# Crystals that contain magnesium: calculated elastic constant C13, elastic constant C33 and Poisson's ratio

Below are the elastic constant C13, elastic constant C33 and Poisson's ratio for 16 crystals that contain magnesium. All values come from PET-OMat-S calculations that I ran in UPET.

| crystal | C13 (GPa) | C33 (GPa) | Poisson's ratio |
|---|---|---|---|
| MgCrN2 (P6_3/mmc) | 74.2 | 508 | 0.19 |
| KMgP (P4/nmm) | 16.6 | 42 | 0.22 |
| MgSb2C2 (P-3m1) | -0.7 | 6 | 0.23 |
| BaMg2Bi2 (P-3m1) | 19.6 | 55 | 0.26 |
| Mg2GeSnO6 (R3) | 71.6 | 231 | 0.27 |
| MgSnN2 (P3m1) | 58.1 | 194 | 0.27 |
| MgTiO3 (R-3) | 81.7 | 246 | 0.28 |
| Mg3P2 (P-3m1) | 33.0 | 95 | 0.31 |
| Mg2Zn5CdSe8 (R3m) | 30.8 | 94 | 0.31 |
| Mg3Zn3TeSe3S2 (P31m) | 31.6 | 92 | 0.32 |
| MgZnHgTe3 (P3m1) | 23.0 | 63 | 0.32 |
| Mg2AsI (P3m1) | 18.4 | 76 | 0.33 |
| Mg2Pd (P6_222) | 39.5 | 115 | 0.33 |
| Mg3Cu3SeS5 (P3m1) | 44.9 | 99 | 0.40 |
| MgCuS2 (P-4m2) | 61.8 | 68 | 0.42 |
| MgZrHg6 (P-6m2) | 43.8 | 112 | 0.43 |

The elastic constant C33 ranges from 6 GPa for MgSb2C2 to 508 GPa for MgCrN2. Crystals with a higher elastic constant C13 tend to have a higher elastic constant C33 as well, though not in every case. Not every crystal fits. Compared with Mg3P2, MgCuS2 has a higher elastic constant C13 (61.8 GPa versus 33.0 GPa) but a lower elastic constant C33 (68 GPa versus 95 GPa). MgZnHgTe3 and Mg2AsI do not follow the tendency either. With 23.0 GPa against 18.4 GPa, MgZnHgTe3 has the higher elastic constant C13, but its elastic constant C33 is lower, at 63 GPa compared with 76 GPa for Mg2AsI.